This table holds calculated lattice parameter a and band gap for 11 crystals of space group P3m1 that contain chlorine. I ran the calculations in SIESTA 5.4.2 at the LDA level.

```
crystal	a (Å)	band gap (eV)
Ag2ICl	4.37	0.84
Be2BiCl	4.18	0.00
SiSbCl	3.92	0.00
Zn2PCl	3.91	0.00
Na2CuBr2Cl	3.89	1.88
Cu2SbCl	3.86	0.00
CuAgCl2	3.72	0.61
AuSbAsCl	3.68	0.00
Li3Ag3BrCl5	3.64	1.52
Cu5AuCl6	3.63	0.37
Cu2AuCl3	3.52	0.21
```

The lattice parameter a of Ag2ICl, 4.37 Å, is the largest in the table, and that of Cu2AuCl3, 3.52 Å, is the smallest. Sorting the crystals by lattice parameter a does not bring their band gap into any recognisable order. A mean lattice parameter a of 3.61 Å is found for the 3 crystals that contain gold, against 3.94 Å for the remaining ones.